# Computed density, maximum zone-centre phonon frequency without LO shift and minimum direct gap for crystals of three elements

The table lists 6 crystals of three elements with their density, maximum zone-centre phonon frequency without LO shift and minimum direct gap. All values come from PBE calculations run in VASP.

<table>
<tr><th>crystal</th><th>structure</th><th>density (g/cm³)</th><th>max. phonon at Γ, no LO shift (cm⁻¹)</th><th>minimum direct gap (eV)</th></tr>
<tr><td>Cs3HBr2</td><td>P-6m2</td><td>3.42</td><td>489</td><td>3.040</td></tr>
<tr><td>MgZnS2</td><td>P3m1</td><td>2.95</td><td>352</td><td>2.384</td></tr>
<tr><td>WMoO6</td><td>P4/n</td><td>5.49</td><td>1013</td><td>0.535</td></tr>
<tr><td>LiBiSe2</td><td>P4mm</td><td>6.03</td><td>197</td><td>0.338</td></tr>
<tr><td>InB3N4</td><td>P-6m2</td><td>3.74</td><td>1258</td><td>0.237</td></tr>
<tr><td>MgSb2O6</td><td>Cmmm</td><td>5.67</td><td>749</td><td>0.232</td></tr>
</table>

The minimum direct gap and the density tend to go opposite ways. A larger minimum direct gap usually comes with a lower density. There can be exceptions. Compare Cs3HBr2 with MgZnS2. The minimum direct gap is 3.040 eV for Cs3HBr2 and 2.384 eV for MgZnS2. The density is 3.42 g/cm³ for Cs3HBr2 and 2.95 g/cm³ for MgZnS2. So here the trend breaks, since the density of Cs3HBr2 is higher. In the table, LiBiSe2 has the highest density. That value is 6.03 g/cm³. At the other end sits MgZnS2, with 2.95 g/cm³.